Crystals of space group P4/mmm and their transverse speed of sound and maximum zone-centre phonon frequency without LO shift

For 11 crystals of space group P4/mmm we ran PBEsol calculations in VASP. The table shows the resulting transverse speed of sound and maximum zone-centre phonon frequency without LO shift.

\begin{tabular}{lrr}
\hline
crystal & transverse speed of sound (km/s) & max. phonon at Γ, no LO shift (cm⁻¹) \\
\hline
TaNbAg2 & 1.81 & 199.84 \\
KZn4As3 & 1.82 & 228.48 \\
TaNbNi2 & 2.14 & 234.48 \\
TaCo2Ir & 3.20 & 243.72 \\
CuRu3 & 3.44 & 246.15 \\
LaSc2S4Cl & 2.33 & 338.38 \\
V2CrFe & 3.60 & 358.00 \\
AlPt5P & 2.27 & 364.34 \\
Al4CoPtRu2 & 3.50 & 405.02 \\
TiVCN & 6.05 & 646.28 \\
Lu2ScAlO6 & 3.73 & 887.54 \\
\hline
\end{tabular}

On the whole, a higher maximum zone-centre phonon frequency without LO shift goes with a higher transverse speed of sound in this table. Expect some exceptions. The tendency does not hold for AlPt5P and CuRu3. The maximum zone-centre phonon frequency without LO shift of AlPt5P is 364.34 cm⁻¹ and that of CuRu3 is 246.15 cm⁻¹, but the transverse speed of sound of AlPt5P (2.27 km/s) is lower than that of CuRu3 (3.44 km/s). Averaged over the 3 crystals that contain aluminium, the maximum zone-centre phonon frequency without LO shift is 552.30 cm⁻¹, compared with 311.92 cm⁻¹ for the rest.